## Mean nearest-neighbour distance, density of states near the Fermi level and formation energy of selected crystals that contain titanium

Calculation setup: rVV10, code VASP. The table gives mean nearest-neighbour distance, density of states near the Fermi level and formation energy for 15 crystals that contain titanium. The average atomic mass column is taken from the chemical formula, not computed.

| crystal | mean nearest-neighbour distance (Å) | DOS within 0.2 eV of the Fermi level (states/eV per atom) | mean atomic mass (u) | formation energy (eV/atom) |
|---|---|---|---|---|
| Ti2TaNbN4 (Pmm2) | 2.18 | 0.424 | 53.20 | -1.4148 |
| TiAl3N4 (P-43m) | 1.93 | 0.520 | 23.11 | -1.3331 |
| TiVS4 (P-3m1) | 2.41 | 0.329 | 37.84 | -1.1902 |
| Ti4AlGeC2 (P-6m2) | 2.30 | 0.402 | 39.39 | -0.7384 |
| Ti4AlSiC2 (P-6m2) | 2.29 | 0.408 | 33.82 | -0.7235 |
| Ti4AlSnC2 (P-6m2) | 2.34 | 0.373 | 45.15 | -0.6891 |
| Ti3Co3Si2Ge (P-6) | 2.43 | 0.841 | 49.91 | -0.6554 |
| TiSnSe4 (P2/m) | 2.64 | 0.345 | 80.41 | -0.6353 |
| Ti4AlPbC2 (P-6m2) | 2.35 | 0.371 | 56.21 | -0.6021 |
| TiTaTe2Se2 (P-6m2) | 2.73 | 0.750 | 106.99 | -0.5920 |
| Ti2PdPtSi4 (Pm) | 2.50 | 0.412 | 63.70 | -0.3830 |
| Ti2NbSi4Ge2 (C222) | 2.59 | 0.333 | 49.58 | -0.3446 |
| TiMoTe4 (P-6m2) | 2.79 | 0.317 | 109.04 | -0.3397 |
| Ti2MoSi4Ge2 (C222) | 2.57 | 0.328 | 49.92 | -0.3076 |
| TiNb (CsCl type) | 2.84 | 2.110 | 70.39 | 0.0767 |

There is a positive tendency between formation energy and mean nearest-neighbour distance. Where the formation energy is higher, the mean nearest-neighbour distance is mostly larger too. Ti2PdPtSi4 and TiSnSe4 do not fit the tendency. The formation energy of Ti2PdPtSi4 is higher (-0.3830 eV/atom against -0.6353 eV/atom), while its mean nearest-neighbour distance is smaller (2.50 Å against 2.64 Å). The mean nearest-neighbour distance of TiNb is the largest in the set (2.84 Å), and that of TiAl3N4 is the smallest (1.93 Å).